### Calculated formation energy, density and mean nearest-neighbour distance of crystals that contain iridium

Calculated formation energy, density and mean nearest-neighbour distance are tabulated for 10 crystals that contain iridium. Calculations were done with PBEsol in VASP. Mean atomic masses are taken from the formulas, not from the calculations.

```
crystal            mean atomic mass (u)  formation energy (eV/atom)  density (g/cm³)  mean nearest-neighbour distance (Å)
IrBi2 (P2_1/c)                    203.4                       -0.02           13.744                                 2.71
Au3Ir2 (Immm)                     195.1                        0.43           20.501                                 2.72
TiIr4RuW2 (Pmm2)                  160.7                       -0.41           18.483                                 2.69
CuPtIr (P3m1)                     150.3                        0.05           18.286                                 2.61
AgIrRu2 (Pmm2)                    125.6                        0.41           14.556                                 2.63
Al3CuIrMo3 (P3m1)                  78.1                       -0.09            8.398                                 2.56
Ni2IrSi2Ge (Pm)                    73.1                       -0.47            9.620                                 2.37
Al4CuIr (P4/mmm)                   60.6                       -0.34            6.066                                 2.54
NiIrRuSi6 (Imm2)                   57.8                       -0.47            6.703                                 2.36
Co2IrRuSi8 (Pmmm)                  53.0                       -0.51            6.432                                 2.32
```

Au3Ir2 has the highest formation energy in the table, at 0.43 eV/atom. Co2IrRuSi8 has the lowest, at -0.51 eV/atom. Where the mean nearest-neighbour distance is larger, the formation energy is usually higher as well. The trend is not followed by IrBi2 and AgIrRu2. The mean nearest-neighbour distance of IrBi2 is larger (2.71 Å, against 2.63 Å for AgIrRu2), while the formation energy of IrBi2, at -0.02 eV/atom, is lower than the 0.41 eV/atom of AgIrRu2. A further exception is found for TiIr4RuW2 and CuPtIr: TiIr4RuW2 has the larger mean nearest-neighbour distance (2.69 Å against 2.61 Å), yet its formation energy is lower than that of CuPtIr (-0.41 eV/atom against 0.05 eV/atom). IrBi2 and Au3Ir2 have nearly the same mean nearest-neighbour distance (2.71 Å and 2.72 Å), but their formation energy differs clearly: -0.02 eV/atom against 0.43 eV/atom. A mean formation energy of -0.48 eV/atom is found for the 3 crystals that contain silicon, against 0.00 eV/atom for the rest.